Crystals that contain carbon: Fermi velocities

For 15 crystals that contain carbon, the table gives Fermi velocities as calculated with LDA (VWN) in FLEUR MaX-R8.1. The crystal structures were relaxed beforehand with another method, PBEsol. Unlike the other columns, the mean atomic mass comes from the formula, not from the calculations.

| crystal | structure | mean Fermi velocity (×10⁵ m/s) | mean atomic mass (u) |
|---|---|---|---|
| ZrHfCN | P4/mmm | 8.43 | 73.9 |
| Nb2CN | P4/mmm | 8.32 | 53.0 |
| Si3C | R3m | 8.20 | 24.1 |
| TaNbCN | R3m | 7.80 | 75.0 |
| TiNbCN | P4/mmm | 7.24 | 41.7 |
| TiTaC2 | P4/mmm | 6.88 | 63.2 |
| Zr2CO | R-3m | 6.84 | 52.6 |
| MoC | rock salt | 5.99 | 54.0 |
| ScNbC2 | R-3m | 5.44 | 40.5 |
| HfMoCN | P4/mmm | 5.37 | 75.1 |
| YNbC2 | R-3m | 5.09 | 51.5 |
| TiVC2 | P-6m2 | 4.25 | 30.7 |
| ZrHfSiC | P4/mmm | 4.22 | 77.5 |
| V2C | CdI2 type | 2.21 | 38.0 |
| ZrWC | P3m1 | 2.13 | 95.7 |

In this table the Fermi velocity and the mean atomic mass show no clear relation. At the top of the range, ZrHfCN reaches a Fermi velocity of 8.43 ×10⁵ m/s. At the bottom stands ZrWC with 2.13 ×10⁵ m/s. On average, the Fermi velocity is 7.43 ×10⁵ m/s for the 5 crystals that contain nitrogen and 5.12 ×10⁵ m/s for the others.